## A survey of density of states near the Fermi level, mean nearest-neighbour distance and work function in films with (10-10) faces that contain hafnium

Using VASP with PBEsol, the density of states near the Fermi level, mean nearest-neighbour distance and work function were calculated for 10 films with (10-10) faces that contain hafnium, and the results are gathered in the table.

```
crystal          crystal structure                     film  DOS within 0.2 eV of the Fermi level (states/eV per atom)  mean nearest-neighbour distance (Å)  work function (eV)
Zr2HfCN2(10-10)              P-3m1                    5.6 Å                                                       0.56                                2.082                3.58
ZrHf(10-10)                   R-3m                    5.4 Å                                                       1.31                                2.938                3.87
HfNb2CN2(10-10)              P-3m1                   10.9 Å                                                       0.36                                2.101                4.16
Hf(10-10)                        –  11 Å, Hf at the surface                                                       1.26                                3.052                3.98
ZrHf2C3(10-10)               P-3m1                   11.3 Å                                                       0.48                                2.208                3.87
Hf3Ta(10-10)                     –  11 Å, Ta at the surface                                                       1.46                                2.903                4.78
HfTiC2(10-10)                 R-3m                    4.6 Å                                                       0.79                                2.072                3.94
HfTi2CN2(10-10)              P-3m1                    5.4 Å                                                       0.53                                1.959                3.96
Hf3W(10-10)                      –   11 Å, W at the surface                                                       1.39                                2.831                4.71
ScHfSi(10-10)             P6_3/mmc                   16.1 Å                                                       1.01                                2.748                3.44
```

Of all entries, Hf(10-10) shows the largest mean nearest-neighbour distance, 3.052 Å, and HfTi2CN2(10-10) the smallest, 1.959 Å. Broadly, crystals with a higher density of states near the Fermi level also tend to have a larger mean nearest-neighbour distance. Still, there are departures from the trend, such as HfTiC2(10-10) and ZrHf2C3(10-10). Here HfTiC2(10-10) has the higher density of states near the Fermi level, at 0.79 states/eV per atom against 0.48 states/eV per atom, while its mean nearest-neighbour distance is smaller, at 2.072 Å against 2.208 Å.